This table contains 9 crystals of space group Cm that contain phosphorus. Their densities were not taken from experiment but calculated with r2SCAN+D3(BJ)-ATM in the unnamed plane-wave code. Unlike the other columns, the mean atomic mass is determined by the composition alone and does not come from the calculations.

```
crystal      mean atomic mass (u)  density (g/cm³)
In6Sb2As3P                  99.02            6.632
In7AsP6                     76.04            4.885
AlIn5As2P4                  72.90            4.775
AlGaIn2AsP3                 61.77            4.414
AlGa3As2P2                  55.99            4.367
Ga7AsP6                     53.49            4.361
Ga5InP6                     54.11            4.295
B6PN5                       13.82            3.385
Al7AsP6                     32.12            2.581
```

A tendency is seen for the mean atomic mass to be higher where the density is higher. Against this tendency, the mean atomic mass of Ga7AsP6 (53.49 u) is lower than that of Ga5InP6 (54.11 u), even though the density of Ga7AsP6 (4.361 g/cm³) is higher than that of Ga5InP6 (4.295 g/cm³). In this workflow, density is taken as mean atomic mass over volume per atom. A factor of 1.6605 converts u per Å³ into g/cm³. The density ranges from 2.581 g/cm³ for Al7AsP6 to 6.632 g/cm³ for In6Sb2As3P. When one element is exchanged for the next heavier member of its group, as in Al7AsP6 2.581 g/cm³, Ga7AsP6 4.361 g/cm³, In7AsP6 4.885 g/cm³, the density rises each time.